This table covers 14 crystals that contain carbon. The columns give density and mean nearest-neighbour distance, calculated with revTPSS using VASP. Unlike the other columns, the mean atomic mass follows from the formula and was not calculated.

| crystal | structure | density (g/cm³) | mean nearest-neighbour distance (Å) | mean atomic mass (u) |
|---|---|---|---|---|
| SiC | P6_3mc | 3.2 | 1.885 | 20.0 |
| Ti5Al2C3 | R-3m | 4.2 | 2.254 | 32.9 |
| Nb4AlC3 | P6_3/mmc | 7.0 | 2.276 | 54.3 |
| Ni6Cu2C | Fm-3m | 8.9 | 1.999 | 54.6 |
| TaWSi2C4 | P3m1 | 8.2 | 1.943 | 58.6 |
| GeSn3C4 | P-43m | 6.5 | 2.088 | 59.6 |
| Ge2Sn3C3 | R3m | 6.3 | 2.169 | 67.2 |
| Si3Sn4C | Pm | 5.5 | 2.288 | 71.4 |
| TaNbC2 | P-3m1 | 10.6 | 2.266 | 74.5 |
| Ta2VC3 | I4/mmm | 11.9 | 2.142 | 74.8 |
| HfC | P6_3mc | 11.1 | 2.166 | 95.3 |
| Hf2Ta3C5 | C2/m | 13.9 | 2.239 | 96.0 |
| TaC | rock salt | 14.5 | 2.227 | 96.5 |
| W2C | Pnnm | 17.1 | 2.104 | 126.6 |

W2C has the highest density in the table, at 17.1 g/cm³. SiC has the lowest, at 3.2 g/cm³. The density and the mean atomic mass tend to rise together. The tendency does not hold for Ni6Cu2C and Si3Sn4C. Ni6Cu2C has a higher density (8.9 g/cm³ vs. 5.5 g/cm³). Its mean atomic mass is nonetheless lower (54.6 u vs. 71.4 u). The lower density of Si3Sn4C compared with Ni6Cu2C comes from volume. The volume per atom is 21.46 Å³ for Si3Sn4C and 10.13 Å³ for Ni6Cu2C. This more than makes up for the heavier atoms of Si3Sn4C.